Table of band gap, ionisation energy and electron affinity for films that contain indium

The band gap, ionisation energy and electron affinity below were calculated for 11 films that contain indium with rVV10, using VASP. Relaxation of the structures was done earlier with PBEsol, not with the method used here.

| crystal | crystal structure | film | band gap (eV) | ionisation energy (eV) | electron affinity (eV) |
|---|---|---|---|---|---|
| Cs2RbIn3Te6(101) | – | 8 Å, Cs at the surface | 1.27 | 4.5 | 3.21 |
| RbInTe2(101) | – | 8 Å, Rb at the surface | 1.31 | 4.7 | 3.37 |
| YAlInN3(11-20) | P3m1 | 9.7 Å | 0.47 | 4.0 | 3.50 |
| RbK2In3Te6(101) | – | 8 Å, K at the surface | 1.32 | 4.8 | 3.52 |
| In4BiSbP2(11-20) | – | 9 Å, Bi at the surface | 0.77 | 4.7 | 3.92 |
| In2SbP(11-20) | – | 9 Å, Sb at the surface | 0.83 | 4.9 | 4.09 |
| InSb(10-10) | – | 12 Å, Sb at the surface | 0.49 | 4.6 | 4.12 |
| In3Sb2As(10-10) | – | 12 Å, As at the surface | 0.43 | 4.9 | 4.42 |
| InCuSe2(110) | I-42d | 8.2 Å | 0.60 | 5.1 | 4.52 |
| In2CS(11-20) | P3m1 | 7.6 Å | 0.44 | 5.1 | 4.66 |
| In3Sb2P(10-10) | – | 12 Å, P at the surface | 0.31 | 5.0 | 4.67 |

RbK2In3Te6(101) tops the table in band gap with 1.32 eV, while In3Sb2P(10-10) is at the bottom with 0.31 eV. Where the electron affinity is larger, the band gap is usually smaller. Not all crystals follow this. In2SbP(11-20) has a larger electron affinity than YAlInN3(11-20) (4.09 eV against 3.50 eV) but a larger band gap (0.83 eV against 0.47 eV). Likewise, RbK2In3Te6(101) has a larger electron affinity than Cs2RbIn3Te6(101) (3.52 eV against 3.21 eV), yet its band gap is larger, at 1.32 eV against 1.27 eV.